**Band gap and electron affinity of sheets that contain selenium**

Let's start with the table. It has 19 sheets that contain selenium, and the band gap and electron affinity for each come from calculations with LDA in GPAW. Before these calculations, the crystal structures had already been relaxed with PBE+D3(BJ).

| crystal | form | band gap (eV) | electron affinity (eV) |
|---|---|---|---|
| HfPt2Se6 | 2 layers | 0.50 | 4.957 |
| GeSn2Se6 | single layer | 0.31 | 5.499 |
| As2Se3 | 3 layers | 0.94 | 4.327 |
| Bi4Te4SeS | 2 layers | 0.53 | 4.634 |
| GaSe | turned 180°, Se over Se | 1.49 | 4.080 |
| ZrHf2Se3S3 | single layer | 0.49 | 5.433 |
| MoSe2 | single layer | 1.53 | 4.032 |
| PtSnSe4 | single layer | 0.79 | 4.815 |
| SbAsTe2Se | 3 layers | 0.40 | 4.580 |
| WMoTeSe3 | 2 layers | 1.14 | 4.333 |
| WSe2 | single layer | 1.64 | 3.629 |
| P2Se3 | 2 layers | 1.60 | 3.623 |
| BiSbSe3 | parallel, Se over Se | 0.40 | 5.309 |
| ZnSe | 4 layers | 1.53 | 4.340 |
| AlGaIn2Se6 | single layer | 1.04 | 4.575 |
| Hf3Se2S4 | 2 layers | 0.52 | 5.497 |
| WMoSe4 | single layer | 1.50 | 3.974 |
| Sb4Se3S3 | 3 layers | 0.22 | 5.087 |
| BiSbSe2I2 | 2 layers | 1.32 | 4.679 |

A crystal with a larger electron affinity here usually has a smaller band gap, though it isn't a strict rule. Against the trend, Hf3Se2S4 has a larger electron affinity than SbAsTe2Se, 5.497 eV against 4.580 eV, and a band gap that is larger, 0.52 eV against 0.40 eV. If you look at SbAsTe2Se and AlGaIn2Se6, the electron affinity is close, 4.580 eV versus 4.575 eV, but the band gap is 0.40 eV versus 1.04 eV, which is a clear difference. The 3 crystals that contain hafnium have a mean electron affinity of 5.296 eV, and the rest have one of 4.470 eV.